Here, 8 crystals of space group I-4m2 that contain antimony are listed with their density, band gap and lattice parameter a. Each value was computed with WC in GPAW 26.7.0.

```json
[
  {"crystal": "In3Sb2As", "density (g/cm³)": 5.69, "band gap (eV)": 0.0, "a (Å)": 4.51},
  {"crystal": "In3Sb2P", "density (g/cm³)": 5.51, "band gap (eV)": 0.0, "a (Å)": 4.45},
  {"crystal": "Ga3SbAs2", "density (g/cm³)": 5.36, "band gap (eV)": 0.0, "a (Å)": 4.13},
  {"crystal": "AlGa2Sb3", "density (g/cm³)": 5.12, "band gap (eV)": 0.4, "a (Å)": 4.34},
  {"crystal": "AlIn2Sb2P", "density (g/cm³)": 5.01, "band gap (eV)": 0.2, "a (Å)": 4.36},
  {"crystal": "Al3Sb2As", "density (g/cm³)": 4.10, "band gap (eV)": 0.9, "a (Å)": 4.24},
  {"crystal": "Al3Sb2P", "density (g/cm³)": 3.79, "band gap (eV)": 0.8, "a (Å)": 4.19},
  {"crystal": "Al3SbP2", "density (g/cm³)": 3.17, "band gap (eV)": 0.9, "a (Å)": 4.03}
]
```

Among these crystals, the lattice parameter a is largest for In3Sb2As, with 4.51 Å. It is smallest for Al3SbP2, with 4.03 Å. The columns for density and lattice parameter a show a trend. The lattice parameter a mostly increases as the density increases.

One exception can be seen when Ga3SbAs2 is compared with AlIn2Sb2P. Ga3SbAs2 has the higher density, 5.36 g/cm³ against 5.01 g/cm³. But its lattice parameter a is smaller, 4.13 Å against 4.36 Å. A mean lattice parameter a of 4.44 Å is found for the 3 crystals that contain indium. The remaining crystals give a mean of 4.19 Å.